### Results for crystals of space group Cm: transverse speed of sound and volume per atom

For 19 crystals of space group Cm, the transverse speed of sound and volume per atom were computed at the MACE-MPA-0 level in MACE and are listed here. The mean atomic mass was not a result of the calculations. It follows from the formula.

| crystal | mean atomic mass (u) | transverse speed of sound (km/s) | volume per atom (Å³) |
|---|---|---|---|
| Si6Ge2SnC3 | 39.0 | 3.217 | 16.41 |
| TiCrCN | 31.5 | 4.677 | 8.75 |
| BaSrAlGa7 | 74.0 | 2.171 | 22.46 |
| Ta2Nb4O15 | 46.4 | 2.318 | 13.41 |
| AlSbP2 | 52.7 | 2.186 | 24.16 |
| LaLu3Y2O9 | 65.7 | 2.686 | 13.93 |
| CaMg5Se6 | 53.0 | 2.196 | 28.37 |
| Mg2Al3InO8 | 26.6 | 4.153 | 10.75 |
| Sc2TiSnO7 | 33.5 | 3.385 | 14.15 |
| La2Al6AuPt | 83.2 | 2.630 | 20.71 |
| Ti5GeSnC5 | 40.9 | 3.857 | 11.83 |
| TaNb2VC2 | 73.6 | 2.933 | 13.29 |
| Li2GeSe3 | 53.9 | 1.540 | 24.67 |
| Zr3Ti3MoN7 | 43.7 | 4.023 | 10.90 |
| FeCo3B4 | 34.5 | 4.192 | 7.84 |
| Zr3Ti3WN7 | 49.9 | 3.607 | 10.89 |
| BaSrAl7Ga | 48.4 | 2.861 | 22.71 |
| Zn2CdTe2Se | 96.2 | 1.853 | 29.74 |
| CuSn5O6 | 62.8 | 1.362 | 19.84 |

As a tendency, a larger volume per atom went with a lower transverse speed of sound in this table. Comparing CaMg5Se6 with CuSn5O6 gave an exception. CaMg5Se6 had a larger volume per atom, 28.37 Å³ against 19.84 Å³, and still a transverse speed of sound that was higher, 2.196 km/s against 1.362 km/s. Averaged over the 3 crystals that contain nitrogen, the transverse speed of sound was 4.102 km/s. For the remaining crystals the mean was 2.721 km/s.